# Shortest interatomic distance and minimum direct gap of crystals that contain gallium

The table below lists the shortest interatomic distance and minimum direct gap of 6 crystals that contain gallium, calculated with PBE in the unnamed plane-wave code. Keep in mind that the mean atomic mass comes straight from the formula, not from the calculations.

| crystal | structure | shortest distance (Å) | mean atomic mass (u) | minimum direct gap (eV) |
|---|---|---|---|---|
| Ga2O3 | C2/m | 1.858 | 37 | 2.04 |
| GaN | P4_2/mnm | 1.938 | 42 | 1.74 |
| Ga2O3 | corundum | 1.952 | 37 | 2.63 |
| GaN | zinc blende | 1.970 | 42 | 1.54 |
| Ga2S3 | P-3m1 | 2.358 | 47 | 0.85 |
| GaAs | zinc blende | 2.488 | 72 | 0.16 |

The minimum direct gap ranges from 0.16 eV for GaAs up to 2.63 eV for Ga2O3 (corundum). A higher mean atomic mass tends to come with a smaller minimum direct gap in this table.